**Summary of volumes per atom in crystals that contain antimony**

The table lists volumes per atom for 10 crystals that contain antimony, calculated with rev-vdW-DF2 in VASP. Only the mean atomic mass is not a calculated quantity, as it is set by the formula.

<table>
<tr><th>crystal</th><th>mean atomic mass (u)</th><th>volume per atom (Å³)</th></tr>
<tr><td>BiSb3Te6 (Pm)</td><td>133.99</td><td>33.7</td></tr>
<tr><td>SnSb2Te4 (C2/m)</td><td>124.66</td><td>32.7</td></tr>
<tr><td>Sb2Te3 (R-3m)</td><td>125.26</td><td>32.7</td></tr>
<tr><td>SbAsS2I2 (Pmc2_1)</td><td>85.77</td><td>28.5</td></tr>
<tr><td>Sc2Sb2Te3Se3 (Pm)</td><td>95.31</td><td>28.2</td></tr>
<tr><td>SbSe (P-3m1)</td><td>100.37</td><td>27.8</td></tr>
<tr><td>NbSbSe4 (C2/m)</td><td>88.43</td><td>25.8</td></tr>
<tr><td>AlB2Sb3 (Fmm2)</td><td>68.98</td><td>25.1</td></tr>
<tr><td>Bi2Sb6SeS11 (Pm)</td><td>79.01</td><td>25.0</td></tr>
<tr><td>SiSbS3 (R-3)</td><td>49.20</td><td>23.3</td></tr>
</table>

The largest volume per atom belongs to BiSb3Te6 (33.7 Å³), the smallest to SiSbS3 (23.3 Å³). Where the volume per atom is larger, the mean atomic mass is usually higher too. Compared with SbSe, SbAsS2I2 has a larger volume per atom (28.5 Å³, 27.8 Å³) and still a lower mean atomic mass (85.77 u, 100.37 u).